Calculated band gap, effective electron mass and refractive index for crystals that contain molybdenum

For 10 crystals that contain molybdenum, the band gap, effective electron mass and refractive index were calculated with PBEsol, using VASP 6.6.1, and are listed in the table.

```
crystal    structure  band gap (eV)  electron mass (mₑ)  long-wavelength refractive index
Na2MoO4       spinel            4.4                 4.5                               1.7
Ca2ZnMoO6       I4/m            2.2                 2.0                               2.4
CaZrMoO6        P312            2.7                 2.0                               2.2
Sr2ZnMoO6       I4/m            2.2                 1.7                               2.3
MgMoO4      I4_1/amd            3.7                 1.5                               1.9
MgMoPb2O6       I4/m            1.4                 1.0                               2.7
La2MoO6        P-31m            1.7                 0.8                               2.5
CaMoSnO6        P312            2.0                 0.8                               2.2
CaMoPb2O6      Fm-3m            1.7                 0.7                               2.7
Ta2MoO8         Cmm2            1.3                 0.6                               2.5
```

On the whole, the band gap and the refractive index move in opposite directions: a larger band gap mostly goes with a lower refractive index. Compare CaMoPb2O6 with Ta2MoO8: the band gap is 1.7 eV for CaMoPb2O6 and 1.3 eV for Ta2MoO8, so CaMoPb2O6 has the larger band gap. Its refractive index, however, is higher, 2.7 against 2.5.